This table gathers calculated values of effective electron mass, effective hole mass and band gap for 7 crystals that contain tantalum. The calculations used RPBE and were run in SIESTA. The crystal structures were relaxed beforehand with PBE. Unlike the other columns, the mean atomic mass follows from the composition.

| crystal | structure | mean atomic mass (u) | electron mass (mₑ) | hole mass (mₑ) | band gap (eV) |
|---|---|---|---|---|---|
| NaLiTaNbO6 | R3 | 39.98 | 1.361 | 3.247 | 3.2 |
| Y2TaNbO8 | P2 | 48.30 | 3.528 | 1.880 | 3.5 |
| YTaO4 | P2_1 | 55.64 | 1.553 | 1.843 | 3.2 |
| Ta2O5 | Pmm2 | 63.13 | 0.571 | 1.840 | 1.9 |
| La2ScTaO7 | Cmmm | 55.97 | 2.067 | 1.492 | 2.7 |
| LiTa2AgO6 | Cmmm | 57.27 | 0.429 | 0.932 | 1.7 |
| Ca2TaSbO6 | I4/m | 47.89 | 0.537 | 0.383 | 1.7 |

As a general tendency, the band gap is larger in crystals whose effective hole mass is larger. An exception appears for NaLiTaNbO6 and Y2TaNbO8, where NaLiTaNbO6 has the larger effective hole mass (3.247 mₑ against 1.880 mₑ) but a smaller band gap (3.2 eV against 3.5 eV). The effective hole mass is largest for NaLiTaNbO6 (3.247 mₑ) and smallest for Ca2TaSbO6 (0.383 mₑ).